**Calculated mean nearest-neighbour distances for crystals that contain gallium**

This table holds calculated mean nearest-neighbour distances for 11 crystals that contain gallium. The calculations used LDA and were run in CP2K. The mean atomic mass column is derived from the formulas, not from the calculations. Whether each of these crystals can actually be made is not something these calculations show, and some exist only on paper.

| crystal | structure | mean nearest-neighbour distance (Å) | mean atomic mass (u) |
|---|---|---|---|
| Y6GaPbBC | P4mm | 2.5890 | 83.3 |
| GaCuS2 | R-3m | 2.1872 | 49.3 |
| Y2AlGaN4 | Imma | 2.1821 | 41.3 |
| Ga3In3SbAs5 | Cm | 2.4955 | 87.5 |
| GaInTeSe | Pm | 2.5559 | 97.8 |
| AlGa5Sb5As | Pmm2 | 2.5842 | 88.3 |
| GaSe | zinc blende | 2.6003 | 74.3 |
| YGaTl | P-62m | 2.8130 | 121.0 |
| AlGa4In3As8 | Pm | 2.4725 | 78.1 |
| NaGaTe2 | I4/mcm | 2.8170 | 87.0 |
| GaBN2 | P-6m2 | 1.6871 | 27.1 |

The mean atomic mass and the mean nearest-neighbour distance tend to move together in this set: crystals with a higher mean atomic mass usually have a larger mean nearest-neighbour distance. Ga3In3SbAs5 does not follow this: its mean atomic mass is higher than that of GaSe (87.5 u against 74.3 u), yet its mean nearest-neighbour distance is smaller (2.4955 Å against 2.6003 Å).